For 13 crystals of two elements, we calculated the density of states near the Fermi level and Fermi velocity with r2SCAN, using VASP 6.6.1. The results are collected in the table that follows. These calculations start from structures that had already been relaxed, using PBEsol rather than the method applied here.

| crystal | structure | DOS within 0.2 eV of the Fermi level (states/eV per atom) | mean Fermi velocity (×10⁵ m/s) |
|---|---|---|---|
| TaN | rock salt | 0.390 | 10.28 |
| PdSb | NiAs type | 0.412 | 8.70 |
| WMo2 | Fmmm | 0.486 | 8.17 |
| NiAs | NiAs type | 0.485 | 6.00 |
| AuPd | R-3m | 0.570 | 5.58 |
| MoAs2 | I4/mmm | 0.616 | 5.48 |
| ScGe | Cmcm | 0.460 | 4.77 |
| CoRh | R-3m | 1.029 | 4.24 |
| ZrCu | R-3m | 1.016 | 4.12 |
| TiZn | R-3m | 0.644 | 3.75 |
| CoRh2 | fluorite | 0.990 | 3.73 |
| Co3Pd | P-6m2 | 0.782 | 3.62 |
| CuIr | P4/mmm | 1.441 | 3.56 |

Of all the crystals in the table, CuIr has the highest density of states near the Fermi level, at 1.441 states/eV per atom, and TaN has the lowest, at 0.390 states/eV per atom. Crystals with a higher density of states near the Fermi level tend to have a lower Fermi velocity. One exception is CoRh. Its density of states near the Fermi level of 1.029 states/eV per atom is higher than the 0.782 states/eV per atom of Co3Pd, but its Fermi velocity, at 4.24 ×10⁵ m/s, is higher than that of Co3Pd, at 3.62 ×10⁵ m/s. If we separate the 3 crystals that contain cobalt from the rest, the mean density of states near the Fermi level comes to 0.934 states/eV per atom for that group and 0.652 states/eV per atom for the others.